The table below lists the ionisation energy and electron affinity of 10 films with (0001) faces that contain oxygen, all calculated with LDA in Quantum ESPRESSO 7.5.

| crystal | crystal structure | film | ionisation energy (eV) | electron affinity (eV) |
|---|---|---|---|---|
| GaInO3(0001) | R-3 | 14.0 Å | 6.438 | 4.569 |
| Al3InO6(0001) | – | 9 Å, In at the surface | 4.779 | 2.752 |
| GeO2(0001) | P3_121 | 11.2 Å | 8.568 | 5.470 |
| In2O3(0001) | R-3c | 9.6 Å | 6.718 | 5.232 |
| Al2O3(0001) | – | 9 Å, Al at the surface | 6.777 | 1.965 |
| LiNbO3(0001) | R-3 | 9.2 Å | 7.037 | 3.000 |
| CdSnO3(0001) | R-3 | 4.9 Å | 6.434 | 4.402 |
| LiNb2HO6(0001) | – | 9 Å, H at the surface | 8.206 | 4.787 |
| KLiNb2O6(0001) | – | 9 Å, K at the surface | 3.710 | 0.519 |
| NaLiNb2O6(0001) | – | 9 Å, Na at the surface | 5.193 | 1.163 |

Broadly, the crystals with a higher ionisation energy are the ones with a larger electron affinity, though there are exceptions. It doesn't hold for Al2O3(0001) and CdSnO3(0001). With 6.777 eV against 6.434 eV, Al2O3(0001) has the higher ionisation energy of the two, yet its electron affinity (1.965 eV) is smaller than that of CdSnO3(0001) (4.402 eV). Split the table by whether the crystals contain niobium: the 4 that do average 2.367 eV in electron affinity, the others 4.065 eV. A similar ionisation energy doesn't mean a similar electron affinity here. In2O3(0001) and Al2O3(0001) have 6.718 eV and 6.777 eV, but 5.232 eV and 1.965 eV. GeO2(0001) has the largest electron affinity in the table (5.470 eV), and KLiNb2O6(0001) has the smallest electron affinity (0.519 eV).